# Density and mean nearest-neighbour distance of crystals with the cubic perovskite structure

The table lists the density and mean nearest-neighbour distance of 9 crystals with the cubic perovskite structure, calculated with PET-OMAD-S in UPET 0.3.1. Unlike the other columns, the mean atomic mass comes from the formula alone, not from the calculations.

| crystal | density (g/cm³) | mean atomic mass (u) | mean nearest-neighbour distance (Å) |
|---|---|---|---|
| TlPbI3 | 5.6 | 158.5 | 3.34 |
| CsGeCl3 | 3.7 | 62.4 | 2.82 |
| TiPbS3 | 5.6 | 70.2 | 2.55 |
| VPbS3 | 6.1 | 70.9 | 2.48 |
| RbBiO3 | 7.4 | 68.5 | 2.30 |
| BaMoO3 | 7.2 | 56.3 | 2.17 |
| KMgF3 | 3.1 | 24.1 | 2.16 |
| KTaO3 | 7.0 | 53.6 | 2.16 |
| CaMoO3 | 5.1 | 36.8 | 2.12 |

The mean atomic mass and the mean nearest-neighbour distance tend to rise together: a higher mean atomic mass usually comes with a larger mean nearest-neighbour distance. The tendency does not hold for VPbS3 and CsGeCl3. Although VPbS3 has a higher mean atomic mass (70.9 u against 62.4 u), its mean nearest-neighbour distance is smaller than that of CsGeCl3 (2.48 Å against 2.82 Å). Of all entries, TlPbI3 has the largest mean nearest-neighbour distance, at 3.34 Å, and CaMoO3 the smallest mean nearest-neighbour distance, at 2.12 Å.